The table lists the densities of states near the Fermi level of 8 crystals that contain rhodium, calculated with LDA in VASP 6.6.1. The crystal structures had been relaxed beforehand with r2SCAN. The column for mean atomic mass is derived from the formula alone.

| crystal | DOS within 0.2 eV of the Fermi level (states/eV per atom) | mean atomic mass (u) |
|---|---|---|
| NbRhIr2 (P4/mmm) | 0.44 | 145.1 |
| LaRhGe3 (I4mm) | 0.32 | 91.9 |
| Cu7Rh (P-6m2) | 0.41 | 68.5 |
| Ni2Rh7 (P-31m) | 1.76 | 93.1 |
| Cr3Rh (Pm-3n) | 1.64 | 64.7 |
| In6Rh (P4/mmm) | 0.49 | 113.1 |
| RhRu (C2) | 0.96 | 102.0 |
| RhPb (P6/mmm) | 0.37 | 155.1 |

Sorting by mean atomic mass leaves the density of states near the Fermi level without a recognizable pattern. The highest density of states near the Fermi level belongs to Ni2Rh7 and the lowest density of states near the Fermi level to LaRhGe3.